The table below lists the volume per atom and Poisson's ratio of 15 crystals that contain silver, calculated with PET-OMat-S in UPET.

\begin{tabular}{lrrr}
\hline
crystal & structure & volume per atom (Å³) & Poisson's ratio \\
\hline
NiAgPI & R3m & 21.066 & 0.4303 \\
Ag5AuSn2 & Pmm2 & 19.433 & 0.4135 \\
CoCuAgMo & F-43m & 13.781 & 0.4041 \\
AgPd2Sn & P4/mmm & 17.255 & 0.3783 \\
NiAg3 & Cu3Au type & 15.960 & 0.3673 \\
InAgSe2 & Pmn2\_1 & 29.337 & 0.3631 \\
Ag4TeSe3S2 & Cm & 21.310 & 0.3599 \\
Ni2AgTe4 & spinel & 24.634 & 0.3576 \\
Sc2TiNbAg4 & Pmm2 & 18.748 & 0.3457 \\
NiCu2Ag & P2/m & 13.025 & 0.3444 \\
In2NiAg & C2/m & 20.419 & 0.3410 \\
AlIn3Ag4Te8 & C2 & 34.136 & 0.3371 \\
Al4Ni2AgRu & R-3m & 13.493 & 0.3286 \\
ZrAg & P4/nmm & 20.271 & 0.3024 \\
Lu2AgGe2 & P4/mbm & 20.681 & 0.2333 \\
\hline
\end{tabular}

The Poisson's ratio ranges from 0.2333 for Lu2AgGe2 to 0.4303 for NiAgPI. No clear trend links the volume per atom to the Poisson's ratio across this set. Although the volume per atom of NiAgPI (21.066 Å³) is close to that of Lu2AgGe2 (20.681 Å³), their Poisson's ratio differs markedly: 0.4303 against 0.2333.